### Work function, density of states near the Fermi level and mean nearest-neighbour distance for a set of films with (10-11) faces

This table holds 10 films with (10-11) faces. The work function, density of states near the Fermi level and mean nearest-neighbour distance shown for each were calculated with r2SCAN in the unnamed code.

| crystal | crystal structure | film | work function (eV) | DOS within 0.2 eV of the Fermi level (states/eV per atom) | mean nearest-neighbour distance (Å) |
|---|---|---|---|---|---|
| Ta6V7(10-11) | R-3m | 12.8 Å | 4.05 | 1.043 | 2.59 |
| Ta6Al7(10-11) | – | 13 Å, Al at the surface | 4.00 | 0.595 | 2.63 |
| Mo2O3(10-11) | – | 10 Å, O at the surface | 3.96 | 0.322 | 1.99 |
| NbB2(10-11) | P6/mmm | 12.5 Å | 4.33 | 0.253 | 1.97 |
| Ag2Pd7(10-11) | P-31m | 10.6 Å | 4.77 | 1.375 | 2.71 |
| AlB2(10-11) | P6/mmm | 6.1 Å | 4.55 | 0.270 | 1.88 |
| ThAg2(10-11) | P6/mmm | 10.3 Å | 3.47 | 0.779 | 2.91 |
| BaSi2(10-11) | P6/mmm | 14.5 Å | 3.06 | 0.375 | 2.71 |
| Zr(10-11) | – | 10 Å, Zr at the surface | 3.81 | 1.424 | 3.09 |
| VB2(10-11) | P6/mmm | 15.6 Å | 4.69 | 0.354 | 1.89 |

No crystal in the table has a density of states near the Fermi level above that of Zr(10-11) (1.424 states/eV per atom) or below that of NbB2(10-11) (0.253 states/eV per atom). Crystals with a larger mean nearest-neighbour distance mostly have a higher density of states near the Fermi level as well. Compare BaSi2(10-11) with Ta6V7(10-11): with mean nearest-neighbour distance values of 2.71 Å and 2.59 Å, the mean nearest-neighbour distance of BaSi2(10-11) is larger. Its density of states near the Fermi level, however, is lower, at 0.375 states/eV per atom against 1.043 states/eV per atom.